Calculated formation energy, mean nearest-neighbour distance and density of crystals that contain phosphorus

Using the unnamed code and PBE, we calculated the formation energy, mean nearest-neighbour distance and density for 12 crystals that contain phosphorus, and the table shows the results. One property here is not a result of the calculations at all: the mean atomic mass follows from the formula alone. Volumes from PBE tend to be a little larger than measured, which makes the densities come out slightly low. These calculations say nothing about whether each crystal can be made in practice. Some of them exist only on paper.

| crystal | structure | mean atomic mass (u) | formation energy (eV/atom) | mean nearest-neighbour distance (Å) | density (g/cm³) |
|---|---|---|---|---|---|
| GaIn2B3P3N3 | P31m | 39 | -0.2058 | 1.8147 | 4.8 |
| Al5InP3N3 | P31m | 32 | -0.4833 | 2.0728 | 3.3 |
| Al4As2PN | Cm | 38 | -0.5456 | 2.1749 | 3.3 |
| AlGaIn3P3N2 | Cm | 56 | -0.1976 | 2.1811 | 4.8 |
| PtP2 | Pa-3 | 86 | -0.7229 | 2.2700 | 9.0 |
| Ga2Ni6P | P-62m | 58 | -0.4032 | 2.3179 | 8.2 |
| Al4In2As5P | Cm | 62 | -0.4148 | 2.4696 | 4.1 |
| GaIn3P4 | Cm | 67 | -0.2621 | 2.4851 | 4.5 |
| LiZnP | half-Heusler | 34 | -0.5714 | 2.4886 | 3.6 |
| TaNb3P4 | C2 | 73 | -1.0239 | 2.5384 | 7.6 |
| Cd2Sn2AsP3 | Pc | 79 | -0.0978 | 2.5515 | 4.8 |
| MgRuBiP | R3m | 91 | -0.0552 | 2.5631 | 6.9 |

Look down the table and a trend appears: crystals whose mean nearest-neighbour distance is larger usually have a mean atomic mass that is higher. LiZnP and PtP2 go against this trend. LiZnP has the larger mean nearest-neighbour distance (2.4886 Å against 2.2700 Å), yet its mean atomic mass is lower, at 34 u against 86 u.

MgRuBiP has the largest mean nearest-neighbour distance in the table, at 2.5631 Å, and GaIn2B3P3N3 the smallest, at 1.8147 Å. Al4In2As5P and LiZnP have nearly the same mean nearest-neighbour distance, 2.4696 Å and 2.4886 Å, but clearly different mean atomic masses: 62 u against 34 u.